Volume per atom, product of resistivity and mean free path and Drude plasma energy of crystals of space group P-62m

This entry covers 14 crystals of space group P-62m. Their volume per atom, product of resistivity and mean free path and Drude plasma energy were calculated with PBE, using VASP.

| crystal | volume per atom (Å³) | resistivity × mean free path (×10⁻¹⁶ Ω m²) | Drude plasma energy (eV) |
|---|---|---|---|
| Li5Zn | 17.384 | 11.13 | 5.779 |
| Ta2VN3 | 10.987 | 26.45 | 2.848 |
| TaAs | 20.276 | 26.70 | 2.510 |
| Ta2MoN3 | 11.351 | 11.53 | 4.218 |
| Ru5Re | 13.931 | 8.00 | 6.049 |
| TiAl5 | 16.535 | 11.39 | 4.946 |
| LiMg5 | 22.195 | 12.46 | 6.172 |
| Ta2NbN3 | 11.531 | 33.54 | 3.130 |
| Li5Mg | 20.154 | 11.16 | 5.919 |
| TaC | 12.243 | 13.49 | 3.052 |
| LiZn5 | 14.604 | 11.25 | 7.333 |
| Ta2RuN3 | 11.206 | 14.93 | 3.920 |
| RuRe5 | 14.725 | 7.10 | 6.067 |
| Ti5Al | 16.944 | 17.39 | 2.620 |

Of all entries, LiZn5 shows the highest Drude plasma energy (7.333 eV). The lowest Drude plasma energy belongs to TaAs (2.510 eV). In this table, the Drude plasma energy tends to be lower where the product of resistivity and mean free path is larger. LiMg5 and Li5Zn do not fit the tendency. The product of resistivity and mean free path is 12.46 ×10⁻¹⁶ Ω m² for LiMg5 and 11.13 ×10⁻¹⁶ Ω m² for Li5Zn. The Drude plasma energy is 6.172 eV for LiMg5 and 5.779 eV for Li5Zn, so the Drude plasma energy of LiMg5 is higher. One more exception comes from Ta2NbN3 and Ti5Al. Although the product of resistivity and mean free path of Ta2NbN3 is larger at 33.54 ×10⁻¹⁶ Ω m², compared with 17.39 ×10⁻¹⁶ Ω m² for Ti5Al, the Drude plasma energy of Ta2NbN3 is higher at 3.130 eV, compared with 2.620 eV for Ti5Al. TiAl5 and LiZn5 have nearly the same product of resistivity and mean free path, at 11.39 ×10⁻¹⁶ Ω m² and 11.25 ×10⁻¹⁶ Ω m². Their Drude plasma energy differs clearly, at 4.946 eV and 7.333 eV. The mean Drude plasma energy is 6.301 eV for the 4 crystals that contain lithium. It is 3.936 eV for the remaining ones.